For 9 selenium-doped crystals, the table gives the distance to the site's neighbours, substitution energy and maximum gap near the Fermi level that VASP yields at the PBEsol level.

| crystal | crystal structure | defect | mean distance to neighbours (Å) | substitution energy (eV) | max. gap near the Fermi level (eV) |
|---|---|---|---|---|---|
| CsRbSCl6 | F-43m | Se-doped, cell of 36 atoms | 2.4070 | -1.06 | 2.2 |
| Cu4BrCl3 | P3m1 | Se-doped, cell of 32 atoms | 2.2831 | 0.65 | 0.5 |
| Al2GaSb3 | I-4m2 | Se-doped, cell of 30 atoms | 2.5947 | -0.11 | 0.5 |
| Cs2ReCl6 | Fm-3m | Se-doped, cell of 36 atoms | 2.3038 | 1.84 | 0.5 |
| MnH4Cl2O2 | C2/m | Se-doped, cell of 36 atoms | 2.1542 | 1.97 | 0.5 |
| LiInAsCl | R3m | Se-doped, cell of 28 atoms | 2.5046 | 1.73 | 0.9 |
| Al4SbAs3 | Pmm2 | Se-doped, cell of 32 atoms | 2.5570 | -0.38 | 0.9 |
| Al2CdS4 | spinel | Se-doped, cell of 28 atoms | 2.5320 | 0.49 | 2.3 |
| Si3Bi2O9 | P6_3/m | Se-doped, cell of 28 atoms | 2.2517 | 4.83 | 2.8 |

The table places Se-doped Al2GaSb3 at the top in distance to the site's neighbours, with 2.5947 Å, and Se-doped MnH4Cl2O2 at the bottom, with 2.1542 Å. Where the distance to the site's neighbours is larger, the substitution energy is usually lower. Se-doped Al2GaSb3 and Se-doped CsRbSCl6 run against this tendency: Se-doped Al2GaSb3 has the larger distance to the site's neighbours of the two (2.5947 Å against 2.4070 Å), yet its substitution energy, -0.11 eV, is higher than that of Se-doped CsRbSCl6, -1.06 eV. The 3 crystals that contain aluminium have a mean distance to the site's neighbours of 2.5612 Å, the others one of 2.3174 Å.

The study treats neutral defects only and takes the pure elements as the source and sink of exchanged atoms.